Here 15 films with (010) faces are listed with work function and density of states near the Fermi level. These values were calculated in GPAW with r2SCAN. Relaxation of the structures was done separately, with PBE.

```
crystal          crystal structure                     film  work function (eV)  DOS within 0.2 eV of the Fermi level (states/eV per atom)
Ni2PtIrSi4(010)                  –  12 Å, Ir at the surface               4.795                                                      0.343
SiGeC(010)                    C2/m                    5.1 Å               4.606                                                      0.396
CuAg2Sn(010)                P2_1/m                    4.6 Å               4.395                                                      0.431
ZrTiSi2(010)                     –  14 Å, Zr at the surface               2.559                                                      0.493
TaVP2(010)                    Imm2                    9.9 Å               4.848                                                      0.540
W3SiGe5(010)                  Fmm2                   14.1 Å               4.365                                                      0.544
TiNbAl6(010)                  C2/m                    9.6 Å               4.407                                                      0.553
CoNiAs2(010)                  Pnnm                   12.5 Å               5.053                                                      0.573
WMo(010)                      Cmmm                   18.0 Å               4.738                                                      0.590
TiTaSi2(010)                     –   8 Å, Ta at the surface               3.908                                                      0.610
NbW(010)                      Cmmm                   18.2 Å               4.681                                                      0.742
TiSi(010)                        –   8 Å, Ti at the surface               3.557                                                      0.763
TaW(010)                      Cmmm                   11.5 Å               4.872                                                      0.779
ZrNbZn2(010)                  Amm2                    7.9 Å               3.476                                                      1.008
WMo3Si8(010)                  Immm                    3.9 Å               4.527                                                      1.069
```

The density of states near the Fermi level ranges from 0.343 states/eV per atom for Ni2PtIrSi4(010) to 1.069 states/eV per atom for WMo3Si8(010). Sorting the table by the density of states near the Fermi level does not bring the work functions into any clear order.